Computed band gap and maximum atomic spin moment for crystals that contain potassium

With PBEsol in SIESTA 5.4.2, the band gap and maximum atomic spin moment were calculated for 11 crystals that contain potassium. The table collects the results. No calculation is needed for the mean atomic mass, which follows from the formula alone.

```
crystal,band gap (eV),max. spin moment of an atom (μB),mean atomic mass (u)
K5NaMnCl8 (Immm),2.60,4.5,37.1
KRuF6 (R-3m),1.01,2.0,31.8
KMnBi (P4/nmm),0.68,4.2,101.0
KNa2CoF6 (Fm-3m),0.00,3.1,25.8
KNaVF6 (F-43m),0.00,0.9,25.2
KMnP (P4/nmm),0.00,2.8,41.7
KMnAs (P4/nmm),0.54,3.8,56.3
K2LiFeH6 (P4/mmm),0.00,2.3,14.7
K4Na2MnCl8 (I4/mmm),2.54,4.5,36.1
K2Na4MnCl8 (I4/mmm),2.47,4.5,33.9
K2RhF6 (P-3m1),0.00,0.6,32.8
```

A mean band gap of 2.54 eV is found for the 3 crystals that contain chlorine, and one of 0.28 eV for all others. On the whole, band gap follows maximum atomic spin moment: where the maximum atomic spin moment is larger, the band gap tends to be larger. Against this tendency, KNa2CoF6 has a larger maximum atomic spin moment than KRuF6 (3.1 μB against 2.0 μB) but a smaller band gap (0.00 eV against 1.01 eV). Measured band gaps are usually larger than those calculated with PBEsol.